Calculated band gap, electron affinity and surface energy for films with (11-20) faces

Here are 12 films with (11-20) faces with their band gap, electron affinity and surface energy. Every value comes from a PBE calculation in Quantum ESPRESSO.

```
crystal          crystal structure    film  band gap (eV)  electron affinity (eV)  surface energy (J/m²)
CaCN2(11-20)                  R-3m   9.3 Å            2.8                     1.6                  0.624
MgBeO2(11-20)                 P3m1   9.1 Å            3.5                     1.9                  0.508
K4BeAsP(11-20)                 R3m  11.3 Å            0.5                     2.1                  0.297
YScInN3(11-20)                P3m1   8.4 Å            0.8                     2.8                  1.963
ZnS(11-20)                     R3m   5.8 Å            2.6                     3.6                  0.419
Zn5SeS4(11-20)                 R3m   5.8 Å            2.3                     3.7                  0.413
ZnHgTeSe(11-20)                R3m   4.4 Å            1.7                     3.8                  0.061
Al2AsP(11-20)                 P3m1  11.9 Å            1.6                     3.9                  0.695
HgZnTe2(11-20)                 R3m  11.3 Å            0.8                     4.3                  0.141
In5As3P2(11-20)                R3m   6.5 Å            0.6                     4.4                  0.523
ZnCdO2(11-20)                 P3m1   3.4 Å            1.5                     4.4                  0.547
TeO3(11-20)                   R-3c  12.6 Å            0.2                     8.4                  0.954
```

There is no clear pattern between surface energy and band gap across these crystals. Looking at surface energy, the range runs from 0.061 J/m² for ZnHgTeSe(11-20) up to 1.963 J/m² for YScInN3(11-20).